The following table contains calculated band gap, volume per atom and maximum zone-centre phonon frequency without LO shift for 9 crystals that contain indium. All calculations used PBEsol and were run in the unnamed code.

```
crystal,structure,band gap (eV),volume per atom (Å³),"max. phonon at Γ, no LO shift (cm⁻¹)"
GaInN2,R-3m,0.52,11.0,563
GaInO3,R3c,1.70,11.0,632
GaInF6,R-3,4.49,13.3,610
InCu3,Cu3Au type,0.00,13.6,213
ScIn3C3,P-6m2,0.00,17.5,522
Al3InP4,Amm2,1.27,21.6,431
InCuSn2,P4/mmm,0.00,22.2,136
In7Au4Sb,P-43m,0.00,23.7,147
AlIn3As4,P-43m,0.20,26.7,325
```

On the whole, the maximum zone-centre phonon frequency without LO shift tends to be higher where the band gap is larger. AlIn3As4 and ScIn3C3 depart from this trend: AlIn3As4 has the larger band gap (0.20 eV against 0.00 eV), yet its maximum zone-centre phonon frequency without LO shift is lower (325 cm⁻¹ against 522 cm⁻¹). Of the crystals listed, 3 contain gallium. Their band gap averages 2.24 eV, whereas the remaining crystals average 0.24 eV.